We report the change in volume per atom and substitution energy of 11 point defects in crystals that contain silicon. The values were obtained from SevenNet-0 calculations in SevenNet 0.13.0.

```json
[
  {"crystal": "Si3Sn", "crystal structure": "P3m1", "defect": "Ga-doped, cell of 36 atoms", "change in volume (%)": -1.14, "substitution energy (eV)": -0.38},
  {"crystal": "Si2Ge", "crystal structure": "Pm", "defect": "B-doped, cell of 24 atoms", "change in volume (%)": -2.96, "substitution energy (eV)": 0.91},
  {"crystal": "Co2NiSi6", "crystal structure": "P-3m1", "defect": "Ga-doped, cell of 36 atoms", "change in volume (%)": 0.34, "substitution energy (eV)": 0.12},
  {"crystal": "Li4SiGeS6", "crystal structure": "Cm", "defect": "Mg-doped, cell of 36 atoms", "change in volume (%)": 0.09, "substitution energy (eV)": -0.46},
  {"crystal": "NiPtSiGe", "crystal structure": "Pm", "defect": "Zn-doped, cell of 32 atoms", "change in volume (%)": 0.27, "substitution energy (eV)": 1.41},
  {"crystal": "SiGe2Sn", "crystal structure": "P-4m2", "defect": "P-doped, cell of 32 atoms", "change in volume (%)": -0.58, "substitution energy (eV)": -0.15},
  {"crystal": "Si7Ge", "crystal structure": "Cm", "defect": "Ga-doped, cell of 32 atoms", "change in volume (%)": 0.14, "substitution energy (eV)": 0.16},
  {"crystal": "Si5SnC6", "crystal structure": "P3m1", "defect": "P-doped, cell of 48 atoms", "change in volume (%)": 1.62, "substitution energy (eV)": 0.92},
  {"crystal": "HfNi2Si2", "crystal structure": "I4/mmm", "defect": "Ga-doped, cell of 25 atoms", "change in volume (%)": 0.89, "substitution energy (eV)": 0.94},
  {"crystal": "SiO2", "crystal structure": "C2/c", "defect": "B-doped, cell of 24 atoms", "change in volume (%)": -3.93, "substitution energy (eV)": 4.00},
  {"crystal": "PtSi", "crystal structure": "Pnma", "defect": "Zn-doped, cell of 32 atoms", "change in volume (%)": 0.44, "substitution energy (eV)": 1.48}
]
```

The largest change in volume per atom in the table belongs to P-doped Si5SnC6, at 1.62 %, and the smallest change in volume per atom to B-doped SiO2, at -3.93 %. We find no clear link between the change in volume per atom and the substitution energy in this set.

All defects are neutral. Their energies refer to atoms exchanged with the pure elements.